## Crystals with the zinc-blende structure: estimated Vickers hardness and lattice parameter a

Each row is one of 8 crystals with the zinc-blende structure. The columns hold estimated Vickers hardness and lattice parameter a. The values come from GFN1-xTB calculations run in tblite.

| crystal | estimated Vickers hardness (GPa) | a (Å) |
|---|---|---|
| InP | 4 | 5.9749 |
| SiGe | 6 | 5.6991 |
| AlAs | 4 | 5.5768 |
| AlP | 6 | 5.5614 |
| BAs | 19 | 4.7095 |
| GeC | 16 | 4.6317 |
| BP | 20 | 4.5748 |
| BN | 54 | 3.6118 |

The lattice parameter a ranges from 3.6118 Å for BN to 5.9749 Å for InP. The estimated Vickers hardnesses mostly run against the lattice parameters a. A crystal with a larger lattice parameter a usually has a lower estimated Vickers hardness. SiGe and AlAs run against this tendency. The lattice parameter a of SiGe is larger, at 5.6991 Å against 5.5768 Å. Yet its estimated Vickers hardness is higher, at 6 GPa against 4 GPa. The series BN 3.6118 Å, BP 4.5748 Å, BAs 4.7095 Å replaces one element by the next one down its group. Each step raises the lattice parameter a. For the 3 crystals that contain boron, the lattice parameter a averages 4.2987 Å. For all others it averages 5.4888 Å.